Below are the effective hole mass and volume per atom for 7 crystals of three elements. All values were calculated with r2SCAN using GPAW 26.7.0.

| crystal | structure | hole mass (mₑ) | volume per atom (Å³) |
|---|---|---|---|
| TiRuTe | half-Heusler | 0.6 | 18.90 |
| CsHF2 | I4/mcm | 2.8 | 18.32 |
| Cs3AuTe | P6_3/mmc | 2.9 | 63.66 |
| CaCu2O2 | I4_1/amd | 0.6 | 13.09 |
| Si3Ge2Sn | Imm2 | 0.1 | 23.20 |
| YAlO3 | P3m1 | 1.3 | 12.21 |
| CsBiF4 | R-3m | 1.9 | 19.86 |

Looking at the volume per atom column, the largest value belongs to Cs3AuTe (63.66 Å³) and the smallest to YAlO3 (12.21 Å³). In this table, no clear link between the volume per atom and the effective hole mass can be seen.